**Data brief on films that contain sulfur: band gap, ionisation energy and electron affinity**

This brief covers 8 films that contain sulfur. The band gap, ionisation energy and electron affinity in the table come from my LDA calculations in PySCF. I used structures that had already been relaxed with PBE.

| crystal | crystal structure | film | band gap (eV) | ionisation energy (eV) | electron affinity (eV) |
|---|---|---|---|---|---|
| Pb4SeS3(10-10) | R-3m | 6.2 Å | 0.38 | 4.95 | 4.57 |
| Al2SeS(100) | Pmn2_1 | 5.6 Å | 0.53 | 5.02 | 4.49 |
| SnSeS(110) | Imma | 5.4 Å | 0.67 | 5.77 | 5.10 |
| Ge2SnTe2S(010) | Cm | 8.4 Å | 0.79 | 4.98 | 4.19 |
| Sn2SeS(100) | Pmn2_1 | 8.2 Å | 0.85 | 5.36 | 4.52 |
| Pb2TeS(11-20) | R-3m | 8.9 Å | 1.10 | 5.02 | 3.91 |
| SnPbSeS(11-20) | R3m | 4.3 Å | 1.24 | 5.04 | 3.80 |
| SnPb2Se2S(11-20) | P3m1 | 4.3 Å | 1.26 | 5.04 | 3.78 |

On the whole, a larger electron affinity mostly comes with a smaller band gap here. SnSeS(110) and Pb4SeS3(10-10) do not fit the tendency. With 5.10 eV against 4.57 eV, SnSeS(110) has the larger electron affinity, while its band gap of 0.67 eV is larger than the 0.38 eV of Pb4SeS3(10-10).

With electron affinities of 4.57 eV and 4.52 eV, Pb4SeS3(10-10) and Sn2SeS(100) are almost alike. Their band gaps, 0.38 eV and 0.85 eV, are not. The largest band gap in the table belongs to SnPb2Se2S(11-20), at 1.26 eV, and the smallest to Pb4SeS3(10-10), at 0.38 eV. Averaged over the 5 crystals that contain tin, the band gap is 0.96 eV, against 0.67 eV for the rest.